The table lists the lattice parameter a and formation energy of 6 crystals of space group Im-3m that contain gold, calculated with PBEsol in Quantum ESPRESSO. Mean atomic masses are obtained from the formula and are not results of the calculations.

```
crystal,mean atomic mass (u),a (Å),formation energy (eV/atom)
Sc4CuAu3,104.28,6.6454,-0.6846
Mg4AuRh3,75.37,6.2263,-0.4781
Sc4Cu3Au,70.93,6.5006,-0.4105
Nb7Au,105.91,6.5135,-0.0667
Nb3Au5,157.95,6.5327,0.1490
NbAu7,183.96,6.4895,0.1716
```

The largest lattice parameter a in the set belongs to Sc4CuAu3, at 6.6454 Å, while Mg4AuRh3 has the smallest lattice parameter a, at 6.2263 Å. The formation energy and the lattice parameter a show no clear relation in this set.